Calculated band gap and mean nearest-neighbour distance of crystals that contain gallium

We consider 8 crystals that contain gallium. Their band gap and mean nearest-neighbour distance, given in the table, are results of r2SCAN calculations carried out in the unnamed code. The column of mean atomic masses is derived from the formulas and not from the calculations.

| crystal | structure | band gap (eV) | mean nearest-neighbour distance (Å) | mean atomic mass (u) |
|---|---|---|---|---|
| YAl4GaN6 | C2 | 3.73 | 2.01 | 29.22 |
| ZnAlGaO4 | R3m | 2.53 | 1.92 | 32.30 |
| Al4GaAsP4 | R3m | 1.74 | 2.38 | 37.65 |
| YSc2Ga2N5 | R-3m | 1.36 | 2.22 | 38.83 |
| Lu2GaInO6 | P-6m2 | 2.56 | 2.05 | 63.05 |
| GaInAsP | Pmc2_1 | 0.96 | 2.43 | 72.61 |
| Al2GaSb2As | P3m1 | 0.62 | 2.56 | 73.69 |
| Ga2CuAgTe3Se | Pc | 0.00 | 2.52 | 96.58 |

On the whole, crystals with a larger band gap have a smaller mean nearest-neighbour distance. One exception is YAl4GaN6. Its band gap of 3.73 eV exceeds the 2.53 eV of ZnAlGaO4, while its mean nearest-neighbour distance, at 2.01 Å, is larger than that of ZnAlGaO4, at 1.92 Å.